## Fermi velocity and density of states near the Fermi level of crystals of two elements

The table holds 6 crystals of two elements. It lists their Fermi velocity and density of states near the Fermi level. VASP 6.6.1 was used to compute these with LAK. A separate relaxation with PBE gave the crystal structures. Unlike the other values, the mean atomic mass is not computed. It comes from the formula alone.

| crystal | structure | mean Fermi velocity (×10⁵ m/s) | DOS within 0.2 eV of the Fermi level (states/eV per atom) | mean atomic mass (u) |
|---|---|---|---|---|
| MgAg3 | Cmmm | 11.753 | 0.263 | 86.98 |
| MoSb | WC type | 5.979 | 0.402 | 108.86 |
| WP | I4_1md | 4.956 | 0.500 | 107.41 |
| TiCo | CsCl type | 4.319 | 0.541 | 53.40 |
| RuRe | P-3m1 | 5.719 | 0.735 | 143.64 |
| ZrCu | Cmcm | 2.449 | 0.901 | 77.39 |

The highest density of states near the Fermi level belongs to ZrCu, with 0.901 states/eV per atom. The lowest belongs to MgAg3, with 0.263 states/eV per atom. Crystals with a higher Fermi velocity mostly have a lower density of states near the Fermi level. This is a tendency, not a strict rule. An exception: RuRe has a Fermi velocity of 5.719 ×10⁵ m/s, above the 4.956 ×10⁵ m/s of WP. Its density of states near the Fermi level, 0.735 states/eV per atom, is higher than the 0.500 states/eV per atom of WP.